The table gives mean nearest-neighbour distance and elastic constant C44 for 10 crystals of the CsCl type, calculated with PBEsol in SIESTA 5.4.2.

<table>
<tr><th>crystal</th><th>mean nearest-neighbour distance (Å)</th><th>C44 (GPa)</th></tr>
<tr><td>TiFe</td><td>2.53</td><td>76.8</td></tr>
<tr><td>AlRh</td><td>2.58</td><td>124.9</td></tr>
<tr><td>GaRu</td><td>2.60</td><td>125.7</td></tr>
<tr><td>AlPd</td><td>2.64</td><td>90.4</td></tr>
<tr><td>ZnAg</td><td>2.70</td><td>83.7</td></tr>
<tr><td>ScRu</td><td>2.75</td><td>51.1</td></tr>
<tr><td>TiAu</td><td>2.79</td><td>66.2</td></tr>
<tr><td>LiPb</td><td>3.05</td><td>19.2</td></tr>
<tr><td>MgSc</td><td>3.08</td><td>58.9</td></tr>
<tr><td>TlBr</td><td>3.40</td><td>12.7</td></tr>
</table>

Of all entries, TlBr has the largest mean nearest-neighbour distance (3.40 Å) and TiFe the smallest (2.53 Å). Where the elastic constant C44 is higher, the mean nearest-neighbour distance is mostly smaller. GaRu and TiFe go against this tendency. The elastic constant C44 of GaRu is 125.7 GPa and that of TiFe is 76.8 GPa, but the mean nearest-neighbour distance of GaRu, 2.60 Å, is larger than that of TiFe, 2.53 Å.